Calculated formation energy, volume per atom and density of crystals that contain aluminium

The table below holds 7 crystals that contain aluminium. Its columns give the formation energy, volume per atom and density. The values come from calculations with PBEsol in VASP. Mean atomic mass needs no calculation of the crystal. The formula fixes it.

\begin{tabular}{lrrrr}
\hline
crystal & mean atomic mass (u) & formation energy (eV/atom) & volume per atom (Å³) & density (g/cm³) \\
\hline
La2AlPt3 (R-3m) & 148.3 & -1.06 & 19.383 & 12.708 \\
AlCo4Mo (F-43m) & 59.8 & -0.11 & 11.430 & 8.684 \\
YAlGaBiO6 (R3) & 49.1 & -2.50 & 11.031 & 7.385 \\
Al8Ni5Cu2Ru (Cmmm) & 46.1 & -0.57 & 12.198 & 6.274 \\
Al6Sb5As (P-62m) & 70.5 & -0.03 & 22.266 & 5.255 \\
ZnAlSbSe (R3m) & 73.3 & -0.36 & 25.959 & 4.687 \\
KAlSe2 (C2/c) & 56.0 & -1.10 & 29.282 & 3.176 \\
\hline
\end{tabular}

Look at the volume per atom and the density side by side. Where the volume per atom is larger, the density is mostly lower. One exception is La2AlPt3 against YAlGaBiO6. La2AlPt3 has the larger volume per atom (19.383 Å³ against 11.031 Å³). Yet its density is higher: 12.708 g/cm³ against 7.385 g/cm³. La2AlPt3 is denser than YAlGaBiO6, even with more volume per atom. The explanation lies in the atoms themselves. They weigh 148.3 u on average in La2AlPt3. In YAlGaBiO6, they weigh 49.1 u. With density set by mass over volume per atom, this is the full reason. The largest volume per atom in the table is that of KAlSe2. The smallest is that of YAlGaBiO6.